## Crystals that contain sodium and their computed band gaps

This table covers 13 crystals that contain sodium. The columns give band gaps, calculated with PBE using GPAW with local orbitals. Unlike the other columns, the mean atomic mass follows from the formula and was not calculated.

| crystal | structure | mean atomic mass (u) | band gap (eV) |
|---|---|---|---|
| NaBi | P4/mmm | 116.0 | 0.0 |
| NaFe4Sb12 | Im-3 | 100.4 | 0.0 |
| KNaBr3 | R-3c | 60.4 | 0.0 |
| Na4Hg2SbAs | Amm2 | 86.2 | 0.0 |
| Na4Au2SbAs | Amm2 | 85.3 | 0.4 |
| NaLiHf4Cu2Se10 | Amm2 | 92.3 | 0.5 |
| NaHf2CuSe5 | Cmcm | 93.2 | 0.5 |
| NaLiNbSbS6 | R3 | 43.7 | 0.5 |
| Na4Ag2SbAs | Amm2 | 63.0 | 0.7 |
| NaAgCl2 | P4/mmm | 50.4 | 1.3 |
| NaHgAsS3 | Cc | 65.8 | 1.7 |
| NaLiC2 | Imm2 | 13.5 | 3.6 |
| NaCl | rock salt | 29.2 | 5.0 |

Crystals with a larger band gap mostly have a lower mean atomic mass. NaLiHf4Cu2Se10 and KNaBr3 go against the tendency. The band gap is larger for NaLiHf4Cu2Se10, at 0.5 eV against 0.0 eV. Its mean atomic mass is still higher, at 92.3 u against 60.4 u. PBE usually gives band gaps below the measured values.